**Calculated lattice parameter a and density for crystals of space group Pm-3n that contain tantalum**

For 7 crystals of space group Pm-3n that contain tantalum, lattice parameter a and density were computed at the PBE level with VASP 6.6.1, as listed below. The column of mean atomic mass was taken from the formulas, not computed.

```
crystal   a (Å)  mean atomic mass (u)  density (g/cm³)
Ta3Au    5.2389                184.95           17.087
Ta       5.3111                180.95           16.045
Ta3Sb    5.2989                166.15           14.835
Ta3Sn    5.3229                165.39           14.568
Ta3Ge    5.1767                153.87           14.734
Ta3Si    5.1260                142.73           14.077
TaGe3    5.1796                 99.71            9.532
```

The density ranges from 9.532 g/cm³ for TaGe3 to 17.087 g/cm³ for Ta3Au. A higher mean atomic mass tends to go with a higher density in this set. Ta3Sn and Ta3Ge go against this: Ta3Sn has the higher mean atomic mass (165.39 u against 153.87 u), yet its density is lower, 14.568 g/cm³ against 14.734 g/cm³.

With PBE, volumes are usually a little too large, so the densities here are likely slightly low.